Worked example on crystals that contain oxygen: mean nearest-neighbour distance, density and band gap

The values in the table were not taken from experiment but calculated with PBE+U in the unnamed code: they gave the mean nearest-neighbour distance, density and band gap of 9 crystals that contain oxygen. The mean atomic mass in the table was not a result of the calculations but followed directly from the formula.

```
crystal     structure  mean nearest-neighbour distance (Å)  density (g/cm³)  band gap (eV)  mean atomic mass (u)
La2SnPbO6         R-3                               2.2059            7.011           2.58                 69.97
InGaZnO4         Imma                               2.0493            6.194           1.54                 44.85
Sr2TiMoO6      P4/mmm                               2.1320            5.485           0.00                 41.51
Sr2TiCrO6      P4/mmm                               2.1083            5.166           0.00                 37.11
Li3In2CoO6       C2/m                               2.0415            5.414           2.92                 33.78
Ca2ZrTiO6        I4/m                               2.0823            4.201           3.23                 31.52
TiSiO4           Pmma                               1.6876            1.856           3.49                 23.32
CaZnC2O6          R-3                               1.4894            3.355           4.04                 22.55
CaCO3            R-3c                               1.5137            2.623           5.06                 20.02
```

At one end of the range stood La2SnPbO6, with a mean nearest-neighbour distance of 2.2059 Å, the largest mean nearest-neighbour distance in the table. At the other end stood CaZnC2O6, with 1.4894 Å. When the crystals were compared by mean nearest-neighbour distance and by mean atomic mass, a larger mean nearest-neighbour distance was mostly matched by a higher mean atomic mass. This did not hold for Sr2TiCrO6 and InGaZnO4. Although the mean nearest-neighbour distance was larger for Sr2TiCrO6 (2.1083 Å) than for InGaZnO4 (2.0493 Å), the mean atomic mass of Sr2TiCrO6 (37.11 u) was lower than that of InGaZnO4 (44.85 u).